Calculated distance to the site's neighbours, change in volume per atom and substitution energy of cadmium-doped crystals

We calculated the distance to the site's neighbours, change in volume per atom and substitution energy of 8 cadmium-doped crystals with PET-OMAD-S, using UPET. The results are collected in the table.

```
crystal	crystal structure	defect	mean distance to neighbours (Å)	change in volume (%)	substitution energy (eV)
LiInO	P4/mmm	Cd-doped, −1.5% biaxial strain in the (001) plane, cell of 24 atoms	2.3037	-0.09	0.4
Ag3AsSe4	I-42m	Cd-doped, cell of 32 atoms	2.6429	0.95	-0.8
Al5Mo	P6_322	Cd-doped, cell of 36 atoms	2.8298	1.07	1.1
AlCuSn2O6	R3	Cd-doped, cell of 40 atoms	2.2511	3.10	4.5
Al3NiCu	P3m1	Cd-doped, cell of 30 atoms	2.7197	1.31	0.8
GaSb	wurtzite	Cd-doped, cell of 36 atoms	2.7428	0.88	0.6
LiPdPt6	P4/mmm	Cd-doped, cell of 32 atoms	2.7751	1.69	1.0
AlNi	R-3m	Cd-doped, cell of 32 atoms	2.6649	1.52	1.4
```

For this set of crystals, the substitution energy and the distance to the site's neighbours appear to vary independently of each other. The largest distance to the site's neighbours in the table belongs to Cd-doped Al5Mo, at 2.8298 Å. The smallest belongs to Cd-doped AlCuSn2O6, at 2.2511 Å.